Density, band gap and mean nearest-neighbour distance for a set of crystals that contain titanium

vdW-DF calculations in SIESTA gave the density, band gap and mean nearest-neighbour distance listed here for 13 crystals that contain titanium. No calculation is needed for the mean atomic mass: the formula gives it.

```
crystal,structure,density (g/cm³),band gap (eV),mean nearest-neighbour distance (Å),mean atomic mass (u)
TiWO5,Cc,6.2,2.221,1.8266,44.53
TiNbO4,Pmn2_1,4.9,0.000,2.0038,34.13
Zr2HfTiO8,Amm2,6.4,2.638,2.0191,44.73
SrTiO3,P4mm,4.8,1.823,2.0904,36.70
Ti2VN3,I4/mmm,5.4,0.000,2.0925,31.45
BaTiO3,P4mm,5.5,1.743,2.1075,46.64
SrTiO3,I4/mcm,4.8,1.836,2.1377,36.70
LaTiO3,I4/mcm,6.1,0.000,2.1384,46.95
Ba2HfTiO6,Fm-3m,6.9,2.312,2.2203,59.70
HfTiN2,P4/mmm,9.5,0.000,2.2328,63.59
Hf4TiN5,I4/mmm,11.8,0.000,2.2349,83.19
Ba2TiO4,I4/mmm,5.6,1.788,2.2572,55.22
TiCu2Mo,Pmn2_1,7.7,0.000,2.6309,67.73
```

Of all entries, TiCu2Mo has the largest mean nearest-neighbour distance, at 2.6309 Å, while TiWO5 has the smallest, at 1.8266 Å. Where the mean atomic mass is higher, the mean nearest-neighbour distance tends to be larger too. The trend fails for TiWO5 against Ti2VN3. With the higher mean atomic mass (44.53 u against 31.45 u), TiWO5 has the smaller mean nearest-neighbour distance (1.8266 Å against 2.0925 Å). Zr2HfTiO8 and SrTiO3 (I4/mcm) likewise run against the trend, since the mean atomic mass of Zr2HfTiO8 is higher, 44.73 u compared with 36.70 u, while its mean nearest-neighbour distance is smaller, 2.0191 Å compared with 2.1377 Å.